**Crystals of space group Im-3m that contain gold compared by formation energy and volume per atom**

Calculations with r2SCAN in VASP supplied the formation energy and volume per atom for the 10 crystals of space group Im-3m that contain gold listed here. The column for mean atomic mass stands apart from the others, since it is obtained from the formula alone.

| crystal | mean atomic mass (u) | formation energy (eV/atom) | volume per atom (Å³) |
|---|---|---|---|
| Sc4Cu3Au | 70.93 | -0.429 | 17.7 |
| Mg4Ag3Au | 77.22 | -0.326 | 17.8 |
| Mg4AgAu3 | 99.50 | -0.529 | 17.5 |
| Sc4CuAu3 | 104.28 | -0.732 | 18.9 |
| CsK3Au4 | 129.76 | -0.302 | 32.9 |
| CsRb3Au4 | 147.15 | -0.323 | 35.8 |
| Cs3KAu4 | 153.21 | -0.336 | 37.3 |
| Ca3Au8 | 154.18 | -0.536 | 22.4 |
| Cs3RbAu4 | 159.01 | -0.351 | 38.1 |
| Au4Pt | 196.59 | 0.368 | 21.7 |

Broadly speaking, mean atomic mass and volume per atom increase together in this table. The trend fails for Au4Pt against CsRb3Au4: Au4Pt leads in mean atomic mass (196.59 u against 147.15 u), but its volume per atom is smaller (21.7 Å³ against 35.8 Å³).